This section collects distance to the site's neighbours and change in volume per atom for 8 tin-doped crystals. All values are my own r2SCAN results from VASP.

| crystal | crystal structure | defect | mean distance to neighbours (Å) | change in volume (%) |
|---|---|---|---|---|
| ZrAl2Ga | I4/mmm | Sn-doped, cell of 36 atoms | 2.975 | 1.114 |
| Nb3Al | Pm-3n | Sn-doped, cell of 32 atoms | 2.964 | 0.913 |
| Al2Cu | P-3m1 | Sn-doped, +2% biaxial strain in the (0001) plane, cell of 27 atoms | 2.866 | 0.297 |
| Ga3InSb4 | P-43m | Sn-doped, cell of 32 atoms | 2.866 | 2.366 |
| Ga2InBAs4 | Pm | Sn-doped, cell of 32 atoms | 2.683 | 1.976 |
| AlIn4As3P2 | R3m | Sn-doped, cell of 30 atoms | 2.651 | 1.128 |
| Sc2AlGaO6 | R3 | Sn-doped, cell of 40 atoms | 2.195 | 2.247 |
| AlGa3In4N8 | P3m1 | Sn-doped, cell of 48 atoms | 2.074 | 0.300 |

Sorting by distance to the site's neighbours does not bring the change in volume per atom into any clear order. Sn-doped Ga2InBAs4 and Sn-doped AlIn4As3P2 have nearly the same distance to the site's neighbours (2.683 Å and 2.651 Å) but clearly different change in volume per atom (1.976 % and 1.128 %).